## On the maximum zone-centre phonon frequency without LO shift and volume per atom of crystals of space group P-62m

Using the unnamed code with HSE06, we computed maximum zone-centre phonon frequency without LO shift and volume per atom for 11 crystals of space group P-62m. The values follow.

| crystal | max. phonon at Γ, no LO shift (cm⁻¹) | volume per atom (Å³) |
|---|---|---|
| Zr3Al3Cu2Pt | 352.35 | 16.953 |
| Zr3Al3Cu2Pd | 339.01 | 16.936 |
| Ta6As5P | 361.73 | 16.924 |
| Zr3Al3Cu2Rh | 356.65 | 16.835 |
| HfMoSi | 407.64 | 16.376 |
| Zr3Al3NiCu2 | 350.10 | 16.316 |
| Mo6As5P | 376.33 | 15.473 |
| NbMoSi | 464.75 | 15.159 |
| TaMoSi | 465.51 | 15.110 |
| Al2Pd | 369.10 | 15.061 |
| Al2Ir | 444.67 | 14.373 |

Where the maximum zone-centre phonon frequency without LO shift is higher, the volume per atom is usually smaller. One case against the tendency is Ta6As5P versus Zr3Al3NiCu2: maximum zone-centre phonon frequency without LO shift 361.73 cm⁻¹ against 350.10 cm⁻¹, but volume per atom 16.924 Å³ against 16.316 Å³, so the volume per atom of Ta6As5P is larger. TaMoSi shows the highest maximum zone-centre phonon frequency without LO shift here (465.51 cm⁻¹), while Zr3Al3Cu2Pd shows the lowest (339.01 cm⁻¹). Crystals that contain silicon (3 in all) average 445.97 cm⁻¹ in maximum zone-centre phonon frequency without LO shift, against 368.74 cm⁻¹ for the remaining ones.

Some of these crystals exist only on paper, and calculations of this kind do not show which can be made.